**Computed mean nearest-neighbour distance, density of states near the Fermi level and maximum atomic spin moment for a set of films with (110) faces**

This table reports calculated mean nearest-neighbour distance, density of states near the Fermi level and maximum atomic spin moment for 7 films with (110) faces. All values come from LDA calculations performed in the unnamed code.

```
crystal          crystal structure                    film  mean nearest-neighbour distance (Å)  DOS within 0.2 eV of the Fermi level (states/eV per atom)  max. spin moment of an atom (μB)
MnZn3Sn2S6(110)                  –  7 Å, Sn at the surface                               2.4711                                                      0.229                              3.71
Mg2MnZn3S6(110)                  –  7 Å, Mg at the surface                               2.4361                                                      0.167                              3.86
Fe3CoB2(110)                  Fmm2                   7.0 Å                               2.0134                                                      0.866                              2.29
Co2Ni2Pd(110)                 I4mm                   3.5 Å                               2.3207                                                      1.313                              1.87
Ba2MnZn3S6(110)                  –  7 Å, Ba at the surface                               2.4920                                                      0.237                              3.69
MnZnS2(110)                      –  7 Å, Mn at the surface                               2.4181                                                      0.405                              3.81
MnRhP4(110)                   P2/m                   9.7 Å                               2.2056                                                      0.528                              0.40
```

The maximum atomic spin moment ranges from 0.40 μB for MnRhP4(110) to 3.86 μB for Mg2MnZn3S6(110). For most pairs of crystals in the table, the one with the higher density of states near the Fermi level has the smaller maximum atomic spin moment. One departure from the trend concerns Fe3CoB2(110) and MnRhP4(110). With 0.866 states/eV per atom against 0.528 states/eV per atom, Fe3CoB2(110) has the higher density of states near the Fermi level, but its maximum atomic spin moment (2.29 μB) is larger than that of MnRhP4(110) (0.40 μB).